# Calculated volume per atom, density and birefringence for crystals of two elements

The table lists the volume per atom, density and birefringence of 10 crystals of two elements, calculated with r2SCAN+D3(BJ)-ATM in the unnamed plane-wave code.

| crystal | structure | volume per atom (Å³) | density (g/cm³) | birefringence, extraordinary less ordinary index |
|---|---|---|---|---|
| AlP | zinc blende | 20.4 | 2.364 | 0.0000 |
| SiS2 | P3_221 | 21.2 | 2.405 | 0.1218 |
| SiO2 | P3_221 | 12.4 | 2.685 | 0.0093 |
| TiO2 | I4_1/amd | 11.3 | 3.901 | -0.0918 |
| AlN | rock salt | 8.2 | 4.167 | 0.0000 |
| TiO2 | rutile | 10.3 | 4.273 | 0.2236 |
| BeTe | zinc blende | 22.3 | 5.086 | 0.0000 |
| SnO2 | P3_221 | 16.0 | 5.199 | 0.0381 |
| ZnTe | zinc blende | 28.2 | 5.689 | 0.0000 |
| GeC | P6_3mc | 11.8 | 5.945 | 0.0398 |

No clear trend links density and birefringence across these crystals. The highest birefringence belongs to TiO2 (rutile), the lowest to TiO2 (I4_1/amd).